Using VASP with LDA, we obtained the densities of states near the Fermi level of 10 crystals that contain tellurium, listed in the table below. Structures used here come from earlier relaxations with PBE+D3(BJ). The mean atomic mass column is computed from the chemical formula alone.

| crystal | mean atomic mass (u) | DOS within 0.2 eV of the Fermi level (states/eV per atom) |
|---|---|---|
| ZrTiTe2N (R3m) | 82 | 0.400 |
| HfTeS (P-6m2) | 113 | 0.537 |
| YTe3 (Cmcm) | 118 | 0.241 |
| PtSn2Te6 (P-3m1) | 133 | 0.524 |
| CaTe3N (R-3) | 87 | 0.256 |
| NbTeS (P-6m2) | 84 | 1.154 |
| Pt2TeSeS2 (P3m1) | 110 | 0.273 |
| ReMoTeS3 (P3m1) | 84 | 0.357 |
| HfWTe2S2 (P-6m2) | 114 | 0.473 |
| Pt3Te2Se4 (P3m1) | 128 | 0.328 |

No crystal in the table exceeds the density of states near the Fermi level of NbTeS, and none falls below that of YTe3. The density of states near the Fermi level and the mean atomic mass show no clear relation in this table.